Calculated volume per atom and band gap for crystals of space group R3

This table holds calculated values of the volume per atom and band gap for 11 crystals of space group R3. The calculations were done in the unnamed code at the PBEsol level. Unlike the other columns, the mean atomic mass needs no calculation of the crystal. The formula fixes it.

```
crystal,mean atomic mass (u),volume per atom (Å³),band gap (eV)
ScAl2SbO6,32,10.286,2.67
LaSc2GaO6,39,11.869,4.36
Ni3RuSi4,49,11.512,0.00
FeCo3Si3Ge,49,10.946,0.00
ZnIn2SnO6,51,12.054,1.17
AlIn3S6,56,20.628,0.93
BaCe2SnO6,63,16.775,1.45
Co3PtSi3Ge,66,11.791,0.00
TiNiBi2S6,72,20.334,0.00
Pd4Te7Se,116,23.108,0.00
FeIr3Sn4,138,16.910,0.00
```

Crystals with a higher mean atomic mass mostly have a larger volume per atom as well, although this is a tendency rather than a strict rule. Compare Co3PtSi3Ge with ZnIn2SnO6. Although the mean atomic mass of Co3PtSi3Ge (66 u) is higher than that of ZnIn2SnO6 (51 u), the volume per atom of Co3PtSi3Ge (11.791 Å³) is smaller than that of ZnIn2SnO6 (12.054 Å³). One known feature of PBEsol is that its band gaps are usually smaller than the measured values.